Here you will find 10 crystals of space group Imm2 that contain phosphorus together with their Fermi velocity, density and mean nearest-neighbour distance. Every value comes from a PBE calculation run in GPAW 26.7.0.

```
crystal  mean Fermi velocity (×10⁵ m/s)  density (g/cm³)  mean nearest-neighbour distance (Å)
VCrP2                              2.80              5.3                                2.356
VMoP2                              3.55              6.2                                2.424
TiVP2                              1.80              4.6                                2.431
TaVP2                              2.56              8.3                                2.448
NbVP2                              2.46              5.8                                2.450
HfVP2                              2.10              7.6                                2.479
TaVAsP                             2.60              8.9                                2.497
NbVAsP                             2.53              6.6                                2.500
HfVAsP                             2.04              8.2                                2.533
TaNbP2                             3.39              8.7                                2.537
```

The largest mean nearest-neighbour distance in this set belongs to TaNbP2 (2.537 Å). The smallest belongs to VCrP2 (2.356 Å). As a rule of thumb for this set, the higher the density, the larger the mean nearest-neighbour distance, with some exceptions. An example that goes the other way: the density of TaVP2 (8.3 g/cm³) is higher than that of NbVAsP (6.6 g/cm³), and still TaVP2 has a smaller mean nearest-neighbour distance, 2.448 Å compared with 2.500 Å. The same happens with TaVAsP and HfVAsP. Although TaVAsP has a higher density than HfVAsP (8.9 g/cm³ versus 8.2 g/cm³), its mean nearest-neighbour distance of 2.497 Å is smaller than that of HfVAsP, which is 2.533 Å. Measured volumes are usually a little smaller than those from PBE, so measured densities are usually a little higher.